I calculated the change in volume per atom and distance to the site's neighbours of 13 scandium-doped crystals with MACE-MPA-0, using MACE, and the values are collected in the table below.

<table>
<tr><th>crystal</th><th>crystal structure</th><th>defect</th><th>change in volume (%)</th><th>mean distance to neighbours (Å)</th></tr>
<tr><td>NaYF4</td><td>R-3m</td><td>Sc-doped, cell of 24 atoms</td><td>-3.4</td><td>2.209</td></tr>
<tr><td>Ba2LaNbO6</td><td>C2/m</td><td>Sc-doped, cell of 40 atoms</td><td>-2.5</td><td>2.190</td></tr>
<tr><td>CaLi4CdGe2</td><td>R-3m</td><td>Sc-doped, cell of 32 atoms</td><td>-1.8</td><td>3.015</td></tr>
<tr><td>CaMgF4</td><td>P4/mmm</td><td>Sc-doped, cell of 24 atoms</td><td>-1.2</td><td>2.196</td></tr>
<tr><td>CaIn2O4</td><td>spinel</td><td>Sc-doped, cell of 28 atoms</td><td>-1.1</td><td>2.066</td></tr>
<tr><td>LaLuO3</td><td>P3m1</td><td>Sc-doped, cell of 30 atoms</td><td>-0.2</td><td>2.057</td></tr>
<tr><td>HfTi2C3</td><td>P-3m1</td><td>Sc-doped, cell of 24 atoms</td><td>-0.2</td><td>2.295</td></tr>
<tr><td>ZnS</td><td>zinc blende</td><td>Sc-doped, cell of 54 atoms</td><td>0.5</td><td>2.441</td></tr>
<tr><td>ZnTe</td><td>zinc blende</td><td>Sc-doped, cell of 32 atoms</td><td>0.7</td><td>2.788</td></tr>
<tr><td>TiAl</td><td>WC type</td><td>Sc-doped, cell of 36 atoms</td><td>1.1</td><td>2.927</td></tr>
<tr><td>TiSiC2</td><td>P3m1</td><td>Sc-doped, cell of 36 atoms</td><td>1.3</td><td>2.214</td></tr>
<tr><td>Al3GaO6</td><td>R3</td><td>Sc-doped, cell of 40 atoms</td><td>2.3</td><td>2.081</td></tr>
<tr><td>NiSi2</td><td>fluorite</td><td>Sc-doped, cell of 24 atoms</td><td>4.5</td><td>2.626</td></tr>
</table>

The spread in distance to the site's neighbours is set by Sc-doped CaLi4CdGe2, at 3.015 Å, and Sc-doped LaLuO3, at 2.057 Å. In this table, distance to the site's neighbours does not follow change in volume per atom in any consistent direction. Split by whether they contain oxygen, the crystals give mean distances to the site's neighbours of 2.099 Å (those 4) and 2.523 Å (the rest).